### Calculated minimum direct gaps for crystals that contain lead

The table below gives the minimum direct gaps of 13 crystals that contain lead, calculated with PW91 in SIESTA. Each structure had already been relaxed with PBE, and these calculations were performed on the resulting geometries. Unlike the other columns, the mean atomic mass is taken from the formula rather than from the calculations.

```
crystal    structure  mean atomic mass (u)  minimum direct gap (eV)
ZrAl2PbO6        R32                    45                      2.9
TiFe2PbO6         R3                    46                      0.9
Si2PbC3         Imm2                    50                      0.7
ZrFe2PbO6         R3                    51                      1.0
CaZr2PbO6     P4/mmm                    53                      2.8
HfAl2PbO6       Imm2                    54                      3.4
HfFe2PbO6         R3                    59                      1.1
ZrTiPb2O6       I4mm                    65                      2.8
ScTaPb2O6     P4/mmm                    74                      2.1
HfTiPb2O6       I4/m                    74                      2.4
ZrHfPb2O6       I4mm                    78                      2.6
Pb2SeS           R3m                   131                      1.2
Pb2SeS          R-3m                   131                      0.5
```

There is no evident trend linking the minimum direct gap to the mean atomic mass across these entries. Of the crystals listed, HfAl2PbO6 has the largest minimum direct gap, at 3.4 eV, and Pb2SeS (R-3m) the smallest minimum direct gap, at 0.5 eV. In the series TiFe2PbO6 0.9 eV, ZrFe2PbO6 1.0 eV, HfFe2PbO6 1.1 eV, where one element is swapped for the next one down its group, every step brings a rise in the minimum direct gap.